Lattice parameter c and lattice parameter b of crystals of space group Pbam that contain oxygen

We calculated the lattice parameter c and lattice parameter b of 8 crystals of space group Pbam that contain oxygen with PET-OMat-S, using UPET, and collect the values below.

\begin{tabular}{lrr}
\hline
crystal & c (Å) & b (Å) \\
\hline
Ca2SnO4 & 3.308 & 9.84 \\
Mg2SnO4 & 3.110 & 9.95 \\
Cd2SnO4 & 3.250 & 10.13 \\
Pb3O4 & 3.501 & 10.14 \\
Sr2PbO4 & 3.558 & 10.25 \\
KCO2 & 3.502 & 11.08 \\
V2O5 & 3.326 & 11.80 \\
Ta2O5 & 3.642 & 11.97 \\
\hline
\end{tabular}

Crystals with a larger lattice parameter c mostly have a larger lattice parameter b as well. Compare Sr2PbO4 and V2O5: the lattice parameter c is 3.558 Å for Sr2PbO4 and 3.326 Å for V2O5, while the lattice parameter b is 10.25 Å and 11.80 Å. Against the tendency, the lattice parameter b of Sr2PbO4 is smaller.